Computed maximum atomic spin moments across crystals that contain potassium

Calculated with r2SCAN in VASP 6.6.1, the maximum atomic spin moments of 14 crystals that contain potassium are collected in the table below. The geometries used here were relaxed with PBE+U in an earlier step. Of the quantities shown, the mean atomic mass is the one set by the formula alone.

| crystal | max. spin moment of an atom (μB) | mean atomic mass (u) |
|---|---|---|
| KNb2VO8 (Pmmn) | 0.0 | 34 |
| K4VNi2O6 (C2/m) | 0.8 | 32 |
| CsK2Ni3F9 (R-3m) | 1.7 | 37 |
| Cs2KNi2F7 (I4/mmm) | 1.7 | 46 |
| KZrNiF7 (Cmcm) | 1.8 | 32 |
| CsK2V2F9 (P6_3/mmc) | 1.9 | 35 |
| K14Co2O9 (P-3) | 2.6 | 32 |
| KMnGeO4 (P2_1) | 3.6 | 33 |
| KVFeF6 (Imma) | 3.8 | 29 |
| KMnSe2O8 (P-1) | 3.8 | 32 |
| KFe11O17 (R3m) | 4.1 | 32 |
| K3Fe2F9 (P-62c) | 4.2 | 29 |
| KNaFeF5 (C2/m) | 4.3 | 27 |
| K2FeCoF7 (Imma) | 4.3 | 30 |

Crystals with a larger maximum atomic spin moment mostly have a lower mean atomic mass. Compare CsK2V2F9 with K4VNi2O6: the maximum atomic spin moment is 1.9 μB against 0.8 μB, while the mean atomic mass is 35 u against 32 u, so CsK2V2F9 has the higher mean atomic mass despite the larger maximum atomic spin moment. Split by whether they contain iron, the crystals differ in mean maximum atomic spin moment: 4.1 μB for those 5, 2.0 μB for the others.